## Table of volume per atom, density and band gap for crystals that contain selenium

This table collects the calculated volume per atom, density and band gap of 10 crystals that contain selenium. All values come from PBEsol calculations carried out in VASP.

```
crystal	volume per atom (Å³)	density (g/cm³)	band gap (eV)
Ti2TeSe (P-3m1)	18.9	7	0.00
WSe2 (fluorite)	19.3	10	0.00
GeSe (rock salt)	21.5	6	0.30
As2Se (Ima2)	21.9	6	0.00
In2Se3 (P-3m1)	25.8	6	0.00
CaSe (I4/mmm)	25.8	4	1.91
Sb2Se3 (R-3m)	26.3	6	0.28
KYSe2 (P4/mmm)	26.5	4	0.05
SnPb3Se4 (Pm-3m)	27.9	8	0.00
InSe (P6_3/mmc)	29.5	5	0.42
```

The band gaps and densities broadly run in opposite directions: crystals with a larger band gap mostly show a lower density. The tendency does not hold for GeSe and KYSe2. Here the crystal with the larger band gap, GeSe (0.30 eV against 0.05 eV), has the higher density (6 g/cm³ against 4 g/cm³).